**Crystals that contain gold: formation energy, volume per atom and density**

The following table holds calculated values. It gives the formation energy, volume per atom and density for 14 crystals that contain gold. The calculations used PBEsol in VASP 6.6.1. The column for mean atomic mass needs no calculation. It is taken from the chemical formula.

| crystal | structure | formation energy (eV/atom) | mean atomic mass (u) | volume per atom (Å³) | density (g/cm³) |
|---|---|---|---|---|---|
| Ga2AgAuO4 | P-6m2 | −1.29 | 63.5 | 12.0 | 8.8 |
| In2AgAuO4 | P-6m2 | −1.07 | 74.8 | 14.7 | 8.5 |
| DyAuGe | P6_3mc | −0.88 | 144.0 | 20.4 | 11.7 |
| AlAuSeS | Pmn2_1 | −0.41 | 83.7 | 19.1 | 7.3 |
| GaInAu2S4 | P222_1 | −0.33 | 88.3 | 22.1 | 6.6 |
| In4Au4Sn3Sb | Pm | −0.18 | 143.8 | 24.2 | 9.9 |
| Cd4AuRh | I422 | −0.12 | 124.9 | 19.8 | 10.5 |
| Al3Ag6Au5 | P3m1 | −0.09 | 122.4 | 16.5 | 12.3 |
| In8Cu2AgAu | P422 | −0.07 | 112.5 | 20.5 | 9.1 |
| In8Co2AgAu | P422 | −0.02 | 111.8 | 19.6 | 9.5 |
| In12CuAg2Au | Pmm2 | 0.00 | 115.9 | 23.8 | 8.1 |
| Ta6AgAu | Pm-3 | 0.07 | 173.8 | 17.4 | 16.6 |
| Ag2AuPd2 | Aea2 | 0.13 | 125.1 | 17.5 | 11.8 |
| LiAuPbN2 | P-4m2 | 0.69 | 87.8 | 14.8 | 9.8 |

As a rule, a higher density goes with a higher mean atomic mass in this table. Ga2AgAuO4 and GaInAu2S4 form an exception. Ga2AgAuO4 has the higher density of the two, with 8.8 g/cm³ against 6.6 g/cm³. Its mean atomic mass, however, is lower, with 63.5 u against 88.3 u. The lower density of GaInAu2S4 comes from the room its atoms take up. Its volume per atom is 22.1 Å³, against 12.0 Å³ for Ga2AgAuO4. This holds although GaInAu2S4 has the heavier atoms. Density is the ratio of mean atomic mass to volume per atom. The comparison of LiAuPbN2 with In12CuAg2Au also runs against the tendency. The density is 9.8 g/cm³ for LiAuPbN2 and 8.1 g/cm³ for In12CuAg2Au, so it is higher for LiAuPbN2. The mean atomic mass is 87.8 u for LiAuPbN2 and 115.9 u for In12CuAg2Au, so it is lower for LiAuPbN2. Why is In12CuAg2Au the less dense crystal? Its atoms are heavier than those of LiAuPbN2. But they also occupy more space, with 23.8 Å³ per atom against 14.8 Å³. Density equals mean atomic mass over volume per atom. The larger volume outweighs the larger mass. The density ranges from 6.6 g/cm³ for GaInAu2S4 to 16.6 g/cm³ for Ta6AgAu. The mean density is 8.6 g/cm³ for the 6 crystals that contain indium. It is 11.1 g/cm³ for all other crystals. Whether each of these crystals can be made is not shown by these calculations. Some have so far existed only on paper.